# The mean nearest-neighbour distance and minimum direct gap of some films that contain magnesium

Below are 14 films that contain magnesium. Their mean nearest-neighbour distance and minimum direct gap come from calculations with PBEsol in SIESTA.

| crystal | crystal structure | film | mean nearest-neighbour distance (Å) | minimum direct gap (eV) |
|---|---|---|---|---|
| MgF2(100) | rutile | 4.6 Å | 1.94 | 6.447 |
| MgZnF4(100) | P-42_1m | 4.7 Å | 1.95 | 4.998 |
| MgCd2O3(10-10) | P-3m1 | 5.6 Å | 2.07 | 0.941 |
| MgZnO2(110) | P4/mmm | 8.4 Å | 2.11 | 2.758 |
| MgCdS2(11-20) | P3m1 | 8.2 Å | 2.44 | 2.616 |
| Mg5Te2S3(100) | I-4m2 | 8.6 Å | 2.53 | 2.281 |
| MgCdSe2(11-20) | P3m1 | 4.3 Å | 2.55 | 2.774 |
| Mg2GeSe3(11-20) | P-3m1 | 7.9 Å | 2.60 | 1.191 |
| LuMg2ScGa2(110) | – | 9 Å, Lu at the surface | 2.75 | 0.182 |
| MgCdTe2(11-20) | R3m | 7.0 Å | 2.78 | 2.000 |
| MgTe2(110) | Pa-3 | 5.0 Å | 2.81 | 1.122 |
| KMgSb(10-10) | P6_3mc | 4.2 Å | 2.87 | 1.577 |
| CaMg2Bi2(0001) | P-3m1 | 7.6 Å | 2.94 | 0.631 |
| KMgBi(100) | – | 7 Å, K at the surface | 3.13 | 0.411 |

KMgBi(100) has the largest mean nearest-neighbour distance in the table, at 3.13 Å. MgF2(100) has the smallest mean nearest-neighbour distance, at 1.94 Å. The mean nearest-neighbour distance and the minimum direct gap tend to move in opposite directions. A crystal with a larger mean nearest-neighbour distance usually has a smaller minimum direct gap. Compare MgCdSe2(11-20) with MgCd2O3(10-10). The mean nearest-neighbour distance is larger for MgCdSe2(11-20) (2.55 Å) than for MgCd2O3(10-10) (2.07 Å). But the minimum direct gap of MgCdSe2(11-20) (2.774 eV) is larger than that of MgCd2O3(10-10) (0.941 eV). One more exception is KMgSb(10-10) compared with LuMg2ScGa2(110). Its mean nearest-neighbour distance is larger, 2.87 Å against 2.75 Å. Its minimum direct gap is larger, 1.577 eV against 0.182 eV.